Crystals that contain nitrogen: bulk modulus, shear modulus and Debye temperature

The bulk modulus, shear modulus and Debye temperature of 10 crystals that contain nitrogen are given in the table below. None of these values is measured: each was calculated with PW91 in VASP.

| crystal | structure | bulk modulus (GPa) | shear modulus (GPa) | elastic Debye temperature (K) |
|---|---|---|---|---|
| ZrHf3N4 | Pm-3m | 267.0 | 157.32 | 526 |
| InN | wurtzite | 122.4 | 52.59 | 371 |
| AlN | P6_3/mmc | 205.8 | 122.98 | 921 |
| AlB2N3 | I-4m2 | 291.9 | 222.28 | 1365 |
| AlN | NiAs type | 241.8 | 176.32 | 1072 |
| ZrN | rock salt | 251.1 | 150.59 | 658 |
| VN | rock salt | 318.8 | 162.00 | 826 |
| AlN | rock salt | 252.9 | 215.62 | 1176 |
| InN | rock salt | 160.7 | 93.36 | 474 |
| NbN | rock salt | 308.9 | 123.44 | 585 |

AlB2N3 comes out with the highest shear modulus in the table, 222.28 GPa, whilst InN (wurtzite) has the lowest shear modulus, 52.59 GPa. On the whole, crystals with a higher shear modulus also have a higher Debye temperature, although the pattern is not perfect. ZrHf3N4 and AlN (P6_3/mmc) are a case where the tendency fails, since ZrHf3N4 has the higher shear modulus (157.32 GPa compared with 122.98 GPa) but a Debye temperature that is lower (526 K compared with 921 K). The mean shear modulus is 184.30 GPa for the 4 crystals that contain aluminium and 123.22 GPa for all the others.